**Values of volume per atom, Fermi velocity and maximum zone-centre phonon frequency without LO shift calculated for crystals of two elements**

The 9 crystals of two elements in the table were treated with PBE in VASP 6.6.1, and their volume per atom, Fermi velocity and maximum zone-centre phonon frequency without LO shift are given as calculated.

| crystal | volume per atom (Å³) | mean Fermi velocity (×10⁵ m/s) | max. phonon at Γ, no LO shift (cm⁻¹) |
|---|---|---|---|
| Li3In (Cu3Au type) | 18.9 | 8.144 | 360.6 |
| TaNi2 (I4/mmm) | 13.3 | 4.054 | 247.7 |
| TiNi (CsCl type) | 13.6 | 3.355 | 203.0 |
| AgMo (Cmmm) | 16.5 | 5.431 | 197.2 |
| AgRu3 (P4/mmm) | 14.7 | 3.548 | 195.9 |
| TaNb (CsCl type) | 18.2 | 5.262 | 188.7 |
| Ta2W (P-3m1) | 17.5 | 4.658 | 162.5 |
| PtPb (NiAs type) | 23.0 | 7.503 | 152.1 |
| ZnPb (Pmma) | 25.3 | 10.623 | 143.8 |

At the top of the volume per atom scale stands ZnPb with 25.3 Å³, at the bottom TaNi2 with 13.3 Å³. Ordered by volume per atom, the crystals fall roughly into the same order of Fermi velocity. The trend does not hold for TiNi relative to TaNi2. The volume per atom is larger for TiNi (13.6 Å³) than for TaNi2 (13.3 Å³), while the Fermi velocity is lower for TiNi (3.355 ×10⁵ m/s) than for TaNi2 (4.054 ×10⁵ m/s).